Computed mean nearest-neighbour distance, bulk modulus and Young's modulus for a set of crystals that contain barium

Calculated values (MACE-MPA-0, MACE 0.3.16) of the mean nearest-neighbour distance, bulk modulus and Young's modulus are tabulated for 12 crystals that contain barium.

```json
[
  {"crystal": "BaAu4As2", "structure": "R-3m", "mean nearest-neighbour distance (Å)": 2.7875, "bulk modulus (GPa)": 54, "Young's modulus (GPa)": 28},
  {"crystal": "Ba3SrBiSb", "structure": "Imm2", "mean nearest-neighbour distance (Å)": 3.5795, "bulk modulus (GPa)": 22, "Young's modulus (GPa)": 32},
  {"crystal": "BaZrAl8", "structure": "C2/m", "mean nearest-neighbour distance (Å)": 2.7167, "bulk modulus (GPa)": 64, "Young's modulus (GPa)": 71},
  {"crystal": "Ba3Al3SiGe2", "structure": "R32", "mean nearest-neighbour distance (Å)": 2.8580, "bulk modulus (GPa)": 40, "Young's modulus (GPa)": 71},
  {"crystal": "BaHfAl2O6", "structure": "P2_1/m", "mean nearest-neighbour distance (Å)": 1.8813, "bulk modulus (GPa)": 71, "Young's modulus (GPa)": 73},
  {"crystal": "Ba3RhSbO7", "structure": "I4mm", "mean nearest-neighbour distance (Å)": 2.2045, "bulk modulus (GPa)": 97, "Young's modulus (GPa)": 118},
  {"crystal": "Ba2SrTi3O9", "structure": "P3m1", "mean nearest-neighbour distance (Å)": 2.0555, "bulk modulus (GPa)": 112, "Young's modulus (GPa)": 140},
  {"crystal": "BaZrNbPbO6", "structure": "Pmmm", "mean nearest-neighbour distance (Å)": 2.2481, "bulk modulus (GPa)": 155, "Young's modulus (GPa)": 149},
  {"crystal": "PaBa2YO6", "structure": "Fm-3m", "mean nearest-neighbour distance (Å)": 2.3798, "bulk modulus (GPa)": 118, "Young's modulus (GPa)": 153},
  {"crystal": "Ba2MgTeO6", "structure": "Fm-3m", "mean nearest-neighbour distance (Å)": 2.1762, "bulk modulus (GPa)": 104, "Young's modulus (GPa)": 157},
  {"crystal": "Ba2CrReO6", "structure": "Fm-3m", "mean nearest-neighbour distance (Å)": 2.1814, "bulk modulus (GPa)": 116, "Young's modulus (GPa)": 165},
  {"crystal": "Ba2RuSnO6", "structure": "Fm-3m", "mean nearest-neighbour distance (Å)": 2.2280, "bulk modulus (GPa)": 129, "Young's modulus (GPa)": 176}
]
```

A tendency is seen for the bulk modulus to be higher in crystals whose Young's modulus is higher. Ba2CrReO6 and BaZrNbPbO6 run against this. Ba2CrReO6 has the higher Young's modulus (165 GPa against 149 GPa), but its bulk modulus, 116 GPa, is lower than the 155 GPa of BaZrNbPbO6. The highest bulk modulus in the table is found for BaZrNbPbO6 (155 GPa), the lowest for Ba3SrBiSb (22 GPa). These results do not establish that every crystal listed can be made. Some have been described only on paper.